The table below covers 8 zinc vacancies. For each one it gives the outward shift of the neighbours, maximum shift of a host atom and defect formation energy as I computed them with MACE-MPA-0+D3(BJ) in MACE 0.3.16.

| crystal | crystal structure | defect | mean outward shift of neighbours (Å) | max. shift of a host atom (Å) | defect formation energy (eV) |
|---|---|---|---|---|---|
| MgZnO2 | R3m | Zn vacancy, cell of 27 atoms | 0.189 | 0.2 | 4.93 |
| ZnCO3 | R-3c | Zn vacancy, cell of 39 atoms | 0.124 | 0.2 | 4.79 |
| MgZn2O3 | Cm | Zn vacancy (site 1 of 4), cell of 35 atoms | 0.171 | 0.4 | 4.40 |
| CdZnS2 | P3m1 | Zn vacancy, cell of 35 atoms | -0.056 | 0.2 | 2.98 |
| Zn2SeS | P-4m2 | Zn vacancy, cell of 31 atoms | -0.147 | 0.3 | 2.83 |
| MgZnSe2 | R-3m | Zn vacancy, cell of 27 atoms | 0.087 | 0.1 | 1.99 |
| MgZn3Te4 | I-42m | Zn vacancy (site 2 of 2), cell of 31 atoms | -0.229 | 0.2 | 1.84 |
| Zn3HgTe2Se2 | Pmm2 | Zn vacancy (site 3 of 3), cell of 31 atoms | -0.170 | 0.2 | 1.61 |

The defect formation energy ranges from 1.61 eV for the Zn vacancy in Zn3HgTe2Se2 up to 4.93 eV for the Zn vacancy in MgZnO2. I see a tendency for a higher defect formation energy to come with a larger outward shift of the neighbours, with a few entries that don't follow it. It doesn't hold for every pair. For the Zn vacancy in ZnCO3 I get a defect formation energy of 4.79 eV and an outward shift of the neighbours of 0.124 Å, for the Zn vacancy in MgZn2O3 a defect formation energy of 4.40 eV and an outward shift of the neighbours of 0.171 Å, so the Zn vacancy in ZnCO3 has the higher defect formation energy but its outward shift of the neighbours is smaller. Averaged over the 3 crystals that contain oxygen, the defect formation energy is 4.71 eV. For the rest it is 2.25 eV.